### Volume per atom and density across crystals of space group Cm

Here are volume per atom and density for 14 crystals of space group Cm. None of these are measured. They were calculated with PBE in VASP. Unlike the other columns, the mean atomic mass is not computed. The formula gives it.

```
crystal      volume per atom (Å³)  density (g/cm³)  mean atomic mass (u)
TaNb3AsP3                  16.374             7.95                    78
Al3GaB2N6                  10.022             3.54                    21
Ru2MoSi4Ge2                14.484             7.08                    62
MgZn2GeO4                  12.785             4.74                    36
CuAg2TeS3Cl                23.891             4.68                    67
Ga2Sb2AsN3                 20.107             5.16                    62
Ti2NiMo3                   15.308             8.00                    74
Y2GeSnO7                   15.339             4.74                    44
Al2Ga3Sb4P                 28.042             4.63                    78
Sc2TiSiO7                  12.611             3.33                    25
Si5Sn2C                    20.565             3.93                    49
YAlGa2N4                   13.061             4.95                    39
AlInAsP                    24.763             4.15                    62
Zr4HfTiN6                  11.675             8.00                    56
```

Sort the crystals by mean atomic mass. The volume per atom then mostly rises along the list. So a higher mean atomic mass tends to go with a larger volume per atom. The tendency does not hold for TaNb3AsP3 and AlInAsP. The mean atomic mass is 78 u for TaNb3AsP3 and 62 u for AlInAsP. The volume per atom is 16.374 Å³ for TaNb3AsP3 and 24.763 Å³ for AlInAsP, so smaller for TaNb3AsP3. Al2Ga3Sb4P has the largest volume per atom, at 28.042 Å³. Al3GaB2N6 has the smallest, at 10.022 Å³. Split the table in two. The 3 crystals that contain phosphorus have a mean volume per atom of 23.060 Å³. The rest have a mean of 15.441 Å³.